The table lists the elastic constant C13, formation energy and bulk modulus of 16 crystals that contain germanium, which I calculated with PET-OMat-S in UPET 0.3.1. The mean atomic mass is taken from the formula and is not an output of the calculations.

```
crystal     structure  mean atomic mass (u)  C13 (GPa)  formation energy (eV/atom)  bulk modulus (GPa)
GeSnPbC         P-4m2                 102.6         48                        0.77               58.49
SiGePbC           R3m                  80.0         28                        0.57               70.74
ZrGe5Pb4          I-4                 128.3         36                        0.30               39.23
CdGeN2           P3m1                  53.3         77                        0.28              113.26
CdNi2Au2Ge      P-6m2                 116.1         99                        0.02              132.12
Fe6CoGe        P4/mmm                  58.3        122                       −0.05              143.09
ZnGeN2           P3m1                  41.5         66                       −0.07              142.36
Fe6GeAs          R-3m                  60.3         95                       −0.07              160.14
InNi4Ge         P-6m2                  70.4         79                       −0.11              157.57
PtGeTeSe       P4/mmm                 118.6         23                       −0.14               83.77
ScNbGe4          I422                  71.4         54                       −0.16               78.76
Ge5TeSe2S2       R-3m                  71.3         41                       −0.16               55.03
VW2Si5Ge         I4mm                  70.2         94                       −0.30              189.03
SrEuGe4         I-4m2                  88.4         36                       −0.50               43.61
GdV2Ge2        I4/mmm                  80.9         76                       −0.53              112.33
Hf5GeN8          R-3m                  76.9        128                       −1.33              203.25
```

Broadly, the bulk modulus rises with the elastic constant C13 across the table, though not in every case. This does not hold for Ge5TeSe2S2 and PtGeTeSe. With 41 GPa against 23 GPa, Ge5TeSe2S2 has the higher elastic constant C13, yet its bulk modulus is lower: 55.03 GPa against 83.77 GPa. Taking the 3 crystals that contain lead separately, I get a mean elastic constant C13 of 37 GPa. The other crystals average 76 GPa.